This table contains the band gap, volume per atom, effective hole mass and density of 11 crystals that contain mercury. All values were obtained from calculations with r2SCAN in VASP 6.6.1.

| crystal | structure | band gap (eV) | volume per atom (Å³) | hole mass (mₑ) | density (g/cm³) |
|---|---|---|---|---|---|
| MgHgTe2 | P3m1 | 0.61 | 34.7 | 0.2 | 5.75 |
| Cd5HgSe3S3 | P3m1 | 0.74 | 27.3 | 0.3 | 5.56 |
| ZnCd4HgTe6 | Pm | 0.85 | 34.1 | 0.2 | 6.01 |
| Ga2HgS4 | Ama2 | 1.06 | 23.0 | 0.5 | 4.84 |
| CdHg5Se6 | P1 | 1.07 | 27.3 | 1.3 | 8.06 |
| Zn3HgSe2S2 | Pmm2 | 1.13 | 22.6 | 0.3 | 5.67 |
| NaAlHg2S4 | I-42m | 1.33 | 24.3 | 0.7 | 4.96 |
| Mg2BeCd2HgSe6 | Pm | 1.54 | 25.9 | 0.4 | 5.12 |
| Mg2BeCd2HgTe6 | Pm | 1.54 | 32.4 | 0.3 | 5.33 |
| Zn3Cd2HgS6 | P1 | 1.65 | 22.4 | 0.4 | 5.03 |
| MgZn2HgS4 | Pm | 1.66 | 21.8 | 0.4 | 4.60 |

A tendency can be observed for the volume per atom to be smaller in crystals whose band gap is larger, though not without exceptions. Mg2BeCd2HgTe6 departs from this tendency: its band gap is larger than that of Ga2HgS4 (1.54 eV against 1.06 eV), yet its volume per atom is larger (32.4 Å³ against 23.0 Å³). Among these crystals, the band gap is largest for MgZn2HgS4 (1.66 eV) and smallest for MgHgTe2 (0.61 eV).